So what's in the table: 11 crystals with the cubic perovskite structure, with maximum atomic spin moment and density of states near the Fermi level for each, worked out using r2SCAN in VASP. The geometries come from an earlier relaxation with PBEsol.

| crystal | max. spin moment of an atom (μB) | DOS within 0.2 eV of the Fermi level (states/eV per atom) |
|---|---|---|
| KCrCl3 | 3.788 | 0.15 |
| BaRuO3 | 1.623 | 0.24 |
| RuPbO3 | 1.517 | 0.27 |
| LaFeS3 | 2.900 | 0.55 |
| RuBiO3 | 0.886 | 0.57 |
| SrCoO3 | 2.116 | 0.59 |
| YFeS3 | 2.735 | 0.60 |
| CaCoO3 | 2.011 | 0.60 |
| ScFeS3 | 2.592 | 0.72 |
| NdFeS3 | 3.065 | 1.76 |
| PrFeS3 | 2.791 | 1.99 |

As far as this table goes, maximum atomic spin moment and density of states near the Fermi level look unrelated. Of the crystals listed, 3 contain ruthenium. Their maximum atomic spin moment averages 1.342 μB, against 2.750 μB for the remaining ones.